Volume per atom and density of states near the Fermi level of crystals of four elements

Below are volume per atom and density of states near the Fermi level for 11 crystals of four elements. The values were computed with PBE, using Quantum ESPRESSO 7.5.

| crystal | structure | volume per atom (Å³) | DOS within 0.2 eV of the Fermi level (states/eV per atom) |
|---|---|---|---|
| VInAsN | P3m1 | 18.7 | 0.508 |
| NbW2CN2 | P3m1 | 10.6 | 0.336 |
| VW2Si5Ge | I4mm | 13.7 | 0.282 |
| GaNiCuPt | F-43m | 13.2 | 0.544 |
| Hf2Ti2C3N | R3m | 11.3 | 0.185 |
| Ga3InSbN3 | Pmm2 | 16.1 | 0.130 |
| AlFeNiPt | F-43m | 13.3 | 1.014 |
| WMoSi2Ge2 | Amm2 | 14.5 | 0.152 |
| La2TiVO6 | P4/mmm | 12.2 | 0.467 |
| Al4NiRhRu2 | R-3m | 13.1 | 0.194 |
| Zr3Ni2PdSi3 | P3m1 | 17.7 | 0.565 |

Volume per atom and density of states near the Fermi level show no clear relation in this table. The highest density of states near the Fermi level belongs to AlFeNiPt, at 1.014 states/eV per atom. The lowest belongs to Ga3InSbN3, at 0.130 states/eV per atom.

Volumes from PBE are usually slightly above measured values, which makes densities slightly too low.